Shear modulus, longitudinal speed of sound and formation energy of crystals of four elements

Listed here are 14 crystals of four elements, each with its shear modulus, longitudinal speed of sound and formation energy as calculated in MACE at the MACE-MPA-0 level.

```
crystal	structure	shear modulus (GPa)	longitudinal speed of sound (km/s)	formation energy (eV/atom)
MnCo2WP2	Pmn2_1	100.8	5.529	-0.5463
Pd3Rh3Bi5Sb	Cm	30.8	3.480	-0.3039
ZnHgSeS	Pmm2	18.1	3.494	-0.4485
AlGa2In3Sb6	Cm	21.1	3.743	-0.1333
Ga4InSbP4	R3m	32.8	4.957	-0.2872
InNi2AuSb	P3m1	38.7	3.877	-0.1654
Na2NbBiO6	R-3	49.3	5.708	-1.8957
KSrNb2O6	P4/mmm	84.7	7.393	-2.7938
LuSc5Ta2O14	C2	81.6	6.440	-3.4711
Li2GaInS4	I-4	21.8	4.774	-0.9978
SrHf2PbO6	Fm-3m	92.4	5.816	-3.1194
SrCa3Zn2N4	Amm2	40.8	5.887	-0.6961
La4Hf3TiO14	R-3m	86.8	6.315	-3.6936
Zn4Cd3CuO8	Cm	26.3	4.880	-1.2479
```

Sorting the table by longitudinal speed of sound shows the formation energy mostly falling, so crystals with a higher longitudinal speed of sound usually have a lower formation energy. The tendency does not hold for MnCo2WP2 and Li2GaInS4. Although the longitudinal speed of sound of MnCo2WP2 is higher (5.529 km/s against 4.774 km/s), its formation energy is higher than that of Li2GaInS4 (−0.5463 eV/atom against −0.9978 eV/atom). Likewise, AlGa2In3Sb6 has a higher longitudinal speed of sound than Pd3Rh3Bi5Sb, with 3.743 km/s against 3.480 km/s, and still its formation energy of −0.1333 eV/atom is higher than the −0.3039 eV/atom found for Pd3Rh3Bi5Sb. SrHf2PbO6 and SrCa3Zn2N4 match closely in longitudinal speed of sound (5.816 km/s versus 5.887 km/s) but are well apart in formation energy, where SrHf2PbO6 has −3.1194 eV/atom and SrCa3Zn2N4 has −0.6961 eV/atom.